### Exercise: maximum gap near the Fermi level and substitution energy for point defects in crystals that contain lead

This exercise uses 14 point defects in crystals that contain lead. Their maximum gap near the Fermi level and substitution energy come from calculations with PBEsol in Quantum ESPRESSO.

```
crystal,crystal structure,defect,max. gap near the Fermi level (eV),substitution energy (eV)
TiSnPb2O6,P4mm,"Sc-doped, cell of 40 atoms",2.4,-3.5
GaPbBO4,Pnma,"Si-doped, cell of 28 atoms",2.5,-0.9
Ba2HfPbO6,P4/mmm,"In-doped, cell of 40 atoms",1.7,-0.4
Pb3SeS2,I4/mmm,"Cl-doped, cell of 30 atoms",0.2,-0.3
CdPbSeS,R3m,"Zn-doped, cell of 28 atoms",0.4,0.2
Ba2ZrPbO6,Fm-3m,"Sr-doped, cell of 40 atoms",2.3,0.3
SnPbF4,C222_1,"In-doped, cell of 24 atoms",1.3,1.0
Si2PbC3,P3m1,"Ga-doped, cell of 36 atoms",0.3,1.2
Pb7Te2S5,C2/m,"Cu-doped, cell of 28 atoms",0.3,1.5
PbI2,–,"Bi-doped, sheet, cell of 36 atoms",2.2,1.8
PbSO3,P2_1/m,"Tl-doped, cell of 30 atoms",3.1,1.8
ZrTi2Pb3O9,Pmm2,"Cu-doped, cell of 30 atoms",0.7,2.1
Li2Ta2PbO7,I4/mmm,"Zn-doped, cell of 24 atoms",2.5,2.8
Sc2SnPbO6,R3,"Mn-doped, cell of 30 atoms",0.9,5.6
```

Of all the crystals, Mn-doped Sc2SnPbO6 has the highest substitution energy. It is 5.6 eV. At the other end stands Sc-doped TiSnPb2O6, with −3.5 eV. In this table, knowing the maximum gap near the Fermi level does not tell us much about the substitution energy.